**Values of Young's modulus, formation energy and transverse speed of sound for crystals that contain vanadium**

Here 11 crystals that contain vanadium are listed with Young's modulus, formation energy and transverse speed of sound. These values were calculated in the unnamed code with PBEsol.

```
crystal      structure  Young's modulus (GPa)  formation energy (eV/atom)  transverse speed of sound (km/s)
V2CrFe         Heusler                  305.6                     -0.1998                               3.9
HfNbV2N4        P4/mmm                  401.7                     -1.2749                               4.2
ZrTiVN3           I4mm                  396.9                     -1.5884                               5.0
TiV3Al2C2         P3m1                  320.1                     -0.6268                               5.3
TaV2       cubic Laves                  112.9                     -0.1088                               1.9
V3Rh5             Amm2                  324.0                     -0.3827                               3.4
V4SiC3        P6_3/mmc                  400.4                     -0.5967                               5.4
V2FeMo         Heusler                  303.5                     -0.1702                               3.7
Ta3V2N5          P-6m2                  614.0                     -1.2915                               4.6
TiVGe            P-62m                  173.7                     -0.4041                               3.2
V6Mo               R-3                  144.0                     -0.0424                               2.7
```

A higher Young's modulus mostly goes with a lower formation energy. This is a tendency, not a strict rule. One exception is V2CrFe. Its Young's modulus of 305.6 GPa exceeds the 173.7 GPa of TiVGe. Its formation energy, -0.1998 eV/atom, is nevertheless higher than the -0.4041 eV/atom of TiVGe. At -0.0424 eV/atom, V6Mo has the highest formation energy in the table. At the other end stands ZrTiVN3, with -1.5884 eV/atom.